## Computed change in volume per atom, gap between filled and empty levels and maximum atomic spin moment in point defects in crystals that contain nitrogen

Using VASP 6.6.1 with PBEsol, I calculated the change in volume per atom, gap between filled and empty levels and maximum atomic spin moment of 19 point defects in crystals that contain nitrogen, as listed below.

```
crystal	crystal structure	defect	change in volume (%)	gap between filled and empty levels (eV)	max. spin moment of an atom (μB)
GaAl3N4	P3m1	Fe-doped, cell of 32 atoms	0.09	0.55	3.726
GaAlN2	P3m1	Mn-doped, cell of 48 atoms	0.43	0.00	3.436
CrH12IN4Cl2	C2/m	Se-doped, cell of 40 atoms	-0.03	0.17	2.839
Si3Ge2SnN8	Pm	Cr-doped, cell of 28 atoms	0.34	0.66	1.766
Ge3Sn3N8	R-3m	Cr-doped, cell of 28 atoms	0.04	0.00	1.753
CsCSN	Pnma	Ga-doped, cell of 32 atoms	2.22	0.40	0.542
GaN	zinc blende	Au-doped, cell of 32 atoms	1.88	0.00	0.516
Si2SnN4	Cc	C-doped, cell of 28 atoms	1.04	0.68	0.345
Si3Ge3N8	R3	6.25% C	1.11	0.72	0.341
Si3N4	I-43d	6.25% C	1.20	0.74	0.337
SiGeN2O	Cm	P-doped, cell of 30 atoms	2.59	0.88	0.332
Li4NF	I4_1/a	C-doped, cell of 48 atoms	1.70	0.20	0.316
Si2Ge3SnN8	Imm2	B-doped, cell of 28 atoms	0.75	0.00	0.272
Mg3MoN4	Pmn2_1	Ag-doped, cell of 32 atoms	1.01	0.06	0.229
Sr2CN2Cl2	C2/m	25% S	7.43	0.72	0.187
AlN	wurtzite	Sn-doped, cell of 36 atoms	3.09	0.00	0.173
ScAl2InN4	I-4	25% Cd, −1% biaxial strain in the (001) plane	5.07	0.00	0.148
Al5GaN6	P31m	6.67% Cd	2.58	0.00	0.138
Mg2SiSnN4	I-4	Ga-doped, +3% biaxial strain in the (001) plane, cell of 32 atoms	1.49	0.00	0.074
```

The smallest maximum atomic spin moment belonged to Ga-doped Mg2SiSnN4 (0.074 μB) and the largest maximum atomic spin moment to Fe-doped GaAl3N4 (3.726 μB). There was a general tendency for a larger maximum atomic spin moment to go with a smaller change in volume per atom.

One exception was Ga-doped CsCSN: its maximum atomic spin moment was larger than that of B-doped Si2Ge3SnN8 (0.542 μB against 0.272 μB), yet its change in volume per atom was larger (2.22 % against 0.75 %). The 4 crystals that contain gallium had a mean maximum atomic spin moment of 1.954 μB, against 0.644 μB for the rest.